A look at band gaps in crystals of four elements

None of the values below were measured. The band gaps of these 10 crystals of four elements were calculated with PBEsol in Quantum ESPRESSO. The structures themselves come from an earlier relaxation with PBE. The mean atomic mass is not a result of the calculations. It follows directly from the chemical formula.

```
crystal      structure  band gap (eV)  mean atomic mass (u)
BaHfAl2O6         Imm2           3.89                    47
Ca4Zr4S7O5          P1           1.99                    41
Au2SbAsO8           C2           1.79                    60
Mg3ZnTe3Se         R3m           1.59                    75
CsCdI2Cl          Pmmm           1.55                   107
AlInCu2O4         P2/m           0.88                    42
AlGaCu2Se4         I-4           0.31                    67
AlGaInAs3           Cm           0.24                    73
ZnPb2TeS2         I4mm           0.00                   112
Ni2RhIrMo12       Fm-3           0.00                    98
```

Where the mean atomic mass is higher, the band gap is mostly smaller. The tendency has exceptions, among them CsCdI2Cl and AlGaInAs3. Although the mean atomic mass of CsCdI2Cl is higher, at 107 u against 73 u, its band gap is larger: 1.55 eV against 0.24 eV. For band gap, the 4 crystals that contain oxygen average 2.14 eV, against 0.61 eV for the others.